# On the formation energy, volume per atom and net spin moment per atom of crystals that contain arsenic

Calculations with PBEsol in VASP yield the formation energy, volume per atom and net spin moment per atom of 6 crystals that contain arsenic, which the table collects.

```
crystal                formation energy (eV/atom)  volume per atom (Å³)  net moment per atom (μB)
MgVAs (Fmm2)                              −0.1505                  16.7                       0.3
V3As2Se3 (P-62m)                          −0.2877                  17.1                       0.4
MnCuAs (Pmm2)                             −0.0204                  13.7                       0.9
Cr3FeAs4 (P2/m)                           −0.1506                  14.9                       1.0
Ba2Mn2As2O (P6_3/mmc)                     −0.9884                  23.4                       1.4
EuCd2As2 (P-3m1)                          −0.6300                  24.0                       1.4
```

Crystals with a larger volume per atom tend to have a lower formation energy, though not without exception. MgVAs and Cr3FeAs4 depart from this pattern. The volume per atom is larger for MgVAs (16.7 Å³) than for Cr3FeAs4 (14.9 Å³), yet the formation energy of MgVAs, at −0.1505 eV/atom, is higher than the −0.1506 eV/atom found for Cr3FeAs4.